Computed density of states near the Fermi level and defect formation energy across point defects in crystals that contain arsenic

Listed are 7 point defects in crystals that contain arsenic together with their density of states near the Fermi level and defect formation energy. The numbers come from calculations with PBE, run in GPAW.

```
crystal    crystal structure                                                               defect  DOS within 0.4 eV of the Fermi level (states/eV per atom)  defect formation energy (eV)
Na2Re2AsP               P4mm  Re vacancy, +3% biaxial strain in the (001) plane, cell of 23 atoms                                                       0.54                        -0.303
In2SbAs                 R-3m                                         As vacancy, cell of 27 atoms                                                       0.47                         0.455
GeAs                    I4mm                                         As vacancy, cell of 31 atoms                                                       0.33                         0.972
Ga4Sb3As                P3m1                    As-on-Ga antisite (site 4 of 4), cell of 32 atoms                                                       0.09                         1.339
CuAgAs2S2             Pmn2_1           Cu-on-S antisite (next to 3 Ag and 1 As), cell of 24 atoms                                                       0.18                         2.024
Ga3Sb2As                P3m1                                    Sb interstitial, cell of 25 atoms                                                       0.14                         2.888
Ta2AsP                  Imm2                                          P vacancy, cell of 35 atoms                                                       0.30                         4.417
```

Of all entries, the P vacancy in Ta2AsP has the highest defect formation energy (4.417 eV) and the Re vacancy in Na2Re2AsP has the lowest defect formation energy (-0.303 eV). Looking down the table, you will see that a lower density of states near the Fermi level mostly comes with a higher defect formation energy, although not in every case. The P vacancy in Ta2AsP runs against this trend. Its defect formation energy is higher than that of the As-on-Ga antisite in Ga4Sb3As (4.417 eV against 1.339 eV), yet its density of states near the Fermi level is higher (0.30 states/eV per atom against 0.09 states/eV per atom). The defects are neutral, and their energies are for atoms exchanged with the pure elements.